## A table of lattice parameter a and density for crystals with the rock-salt structure

The following table gives calculated values for the lattice parameter a and density of 9 crystals with the rock-salt structure. The calculations were carried out in VASP with MS-B86bl. The mean atomic mass given in the table is not a result of the calculations. It follows directly from the chemical formula.

```
crystal  mean atomic mass (u)   a (Å)  density (g/cm³)
AlSe                    52.98  5.4392             4.37
GaS                     50.89  5.2489             4.67
TiN                     30.94  4.2500             5.35
GaSe                    74.35  5.5186             5.88
InSe                    96.90  5.8824             6.32
GaTe                    98.66  5.8428             6.57
CdSe                    95.69  5.7147             6.81
InAs                    94.87  5.6969             6.82
TaC                     96.48  4.4584            14.45
```

The lattice parameter a ranges from 4.2500 Å for TiN to 5.8824 Å for InSe. There is a general tendency for the mean atomic mass to be higher where the lattice parameter a is larger. The trend does not hold for GaSe and TaC. Although the lattice parameter a of GaSe is larger (5.5186 Å compared with 4.4584 Å), its mean atomic mass of 74.35 u is lower than the 96.48 u of TaC. The series GaS 5.2489 Å, GaSe 5.5186 Å, GaTe 5.8428 Å is instructive. Only one element changes, moving down a group of the periodic table, and the lattice parameter a rises at every step. If we separate the 4 crystals that contain selenium from the rest, we find an average lattice parameter a of 5.6387 Å for this group and 5.0994 Å for the remaining crystals.